This table holds calculated values of the formation energy, lattice parameter c and mean nearest-neighbour distance for 12 crystals of space group P31m that contain phosphorus, obtained with PET-MAD-S 1.6 in UPET.

```
crystal       formation energy (eV/atom)  c (Å)  mean nearest-neighbour distance (Å)
Ga6Sb3AsP2                        -0.285  6.827                               2.4563
In6SbAs2P3                        -0.320  7.072                               2.5978
GaIn2B3P3N3                       -0.346  5.548                               1.8056
AlB5P5N                           -0.358  5.355                               1.8407
GaB5P6                            -0.383  5.468                               2.0001
Al6Sb3As2P                        -0.391  6.887                               2.4904
Al6Sb3AsP2                        -0.393  6.853                               2.4754
B6P5N                             -0.431  5.121                               1.8064
Ga2InB3P3N3                       -0.435  5.434                               1.7945
Al6Sb2As3P                        -0.477  6.755                               2.4662
Al2Ga3InP3N3                      -0.545  5.880                               2.0743
Al6As5P                           -0.625  6.556                               2.4276
```

The mean nearest-neighbour distance is largest for In6SbAs2P3, at 2.5978 Å, and smallest for Ga2InB3P3N3, at 1.7945 Å. Where the lattice parameter c is larger, the mean nearest-neighbour distance is mostly larger too. An exception is GaIn2B3P3N3: its lattice parameter c of 5.548 Å is larger than that of AlB5P5N (5.355 Å), while its mean nearest-neighbour distance of 1.8056 Å is smaller than that of AlB5P5N (1.8407 Å).

Whether every crystal in this list can be made remains open, since calculations like these do not address it. Some are known only on paper.